In this section we turn to 7 crystals that contain zirconium, whose effective hole mass and minimum direct gap were calculated with LDA (VWN) using FLEUR and are set out in the table below. The geometries on which these values rest were obtained earlier by relaxation with PBE+D3(BJ). The mean atomic mass in the table is not a result of the calculations but follows directly from the chemical formula.

| crystal | structure | mean atomic mass (u) | hole mass (mₑ) | minimum direct gap (eV) |
|---|---|---|---|---|
| ZrHfS4 | P-3m1 | 66.3 | 0.6 | 1.299 |
| Zr2SeS3 | P3m1 | 59.6 | 0.3 | 0.932 |
| ZrNCl | R-3m | 46.9 | 0.9 | 2.067 |
| ZrSeS | P3m1 | 67.4 | 0.3 | 1.120 |
| ZrSnSe2S2 | P3m1 | 72.0 | 0.3 | 1.031 |
| ZrBrN | Pmmn | 61.7 | 0.7 | 1.720 |
| ZrIN | Pmmn | 77.4 | 0.4 | 1.132 |

The largest minimum direct gap in the table belongs to ZrNCl and the smallest to Zr2SeS3, the two values being 2.067 eV and 0.932 eV. The minimum direct gap broadly follows the effective hole mass, so that crystals whose effective hole mass is larger tend to have a minimum direct gap that is larger too. The 4 crystals that contain sulfur have a mean minimum direct gap of 1.095 eV, whereas the others average 1.640 eV.